Results for crystals that contain zirconium: density of states near the Fermi level and Fermi velocity

We calculated the density of states near the Fermi level and Fermi velocity of 8 crystals that contain zirconium with PBEsol+SOC, using FLEUR MaX-R8.1. The values are collected below. Structure relaxation was done earlier, with PBE. Unlike the other columns, the mean atomic mass needs no calculation and follows from the formula.

```
crystal             mean atomic mass (u)  DOS within 0.2 eV of the Fermi level (states/eV per atom)  mean Fermi velocity (×10⁵ m/s)
ZrTiN2 (P4/mmm)                    41.78                                                      0.420                             7.3
ZrTaC2 (Pmmm)                      74.05                                                      0.425                             6.2
MgZr3 (Cu3Au type)                 74.49                                                      1.103                             2.2
Zr3Al (Cu3Au type)                 75.16                                                      0.754                             3.2
ZrTaSi2 (Pmmm)                     82.09                                                      0.536                             5.5
Zr3Cd (Cu3Au type)                 96.52                                                      0.969                             2.7
ZrTaGe2 (Pmmm)                    104.36                                                      0.518                             5.6
Zr3Hf (Cu3Au type)                113.04                                                      1.497                             4.3
```

The Fermi velocity and the density of states near the Fermi level tend to move in opposite directions: where the Fermi velocity is higher, the density of states near the Fermi level is usually lower. Compare Zr3Hf and Zr3Cd: the Fermi velocity of Zr3Hf is higher (4.3 ×10⁵ m/s against 2.7 ×10⁵ m/s), while its density of states near the Fermi level of 1.497 states/eV per atom is higher than the 0.969 states/eV per atom of Zr3Cd. Among the 3 crystals that contain tantalum, the Fermi velocity averages 5.8 ×10⁵ m/s. The other crystals average 3.9 ×10⁵ m/s. The series ZrTaC2 6.2 ×10⁵ m/s, ZrTaSi2 5.5 ×10⁵ m/s, ZrTaGe2 5.6 ×10⁵ m/s shows no steady trend in the Fermi velocity down the group.